**Calculated degree of spin polarisation near the Fermi level, density of states near the Fermi level and maximum atomic spin moment for crystals that contain palladium**

The numbers below are calculated, not measured: degree of spin polarisation near the Fermi level, density of states near the Fermi level and maximum atomic spin moment for 13 crystals that contain palladium, obtained with PBEsol in SIESTA. Before these calculations, the structures had been relaxed with a different method, PBE. A word of caution: this kind of calculation says nothing about whether each crystal can actually be made, and some are known only on paper.

| crystal | structure | degree of spin polarisation (%) | DOS within 0.2 eV of the Fermi level (states/eV per atom) | max. spin moment of an atom (μB) |
|---|---|---|---|---|
| Ni3Pd2 | Immm | 80.80 | 1.7 | 0.8 |
| NiPd | P4/nmm | 69.03 | 1.5 | 0.8 |
| CoNiPd2 | Cmmm | 78.30 | 1.5 | 2.0 |
| MnCoPd3Pt3 | P-4m2 | 34.83 | 1.3 | 4.0 |
| Fe2Pd3Pt2 | I4/mmm | 24.11 | 1.3 | 2.9 |
| Co2PdPt | Pmmm | 72.62 | 1.3 | 1.9 |
| Co2Pd | P6_3/mmc | 78.57 | 1.2 | 1.9 |
| CoPd | WC type | 74.62 | 1.1 | 2.0 |
| Fe5Pd | P-3m1 | 64.81 | 1.0 | 2.8 |
| FeCo2Pd | P4mm | 63.53 | 0.9 | 2.8 |
| MnFeCoPd | Amm2 | 61.59 | 0.9 | 3.7 |
| MnFePd5Pt | Pmmm | 12.14 | 0.8 | 3.9 |
| MnNiPd2O4 | C2/m | 9.48 | 0.5 | 2.8 |

Averaged over the 4 crystals that contain manganese, the maximum atomic spin moment comes to 3.6 μB, compared with 2.0 μB for the remaining ones. Looking down the columns, crystals with a larger maximum atomic spin moment usually show a lower degree of spin polarisation near the Fermi level.

Compare CoNiPd2 with NiPd. Although CoNiPd2 has the larger maximum atomic spin moment, 2.0 μB against 0.8 μB, its degree of spin polarisation near the Fermi level of 78.30 % is higher than that of NiPd, 69.03 %. MnCoPd3Pt3 and MnNiPd2O4 are also an exception. The maximum atomic spin moment of MnCoPd3Pt3 (4.0 μB) is larger than that of MnNiPd2O4 (2.8 μB), and still the degree of spin polarisation near the Fermi level of MnCoPd3Pt3 (34.83 %) is higher than the 9.48 % of MnNiPd2O4.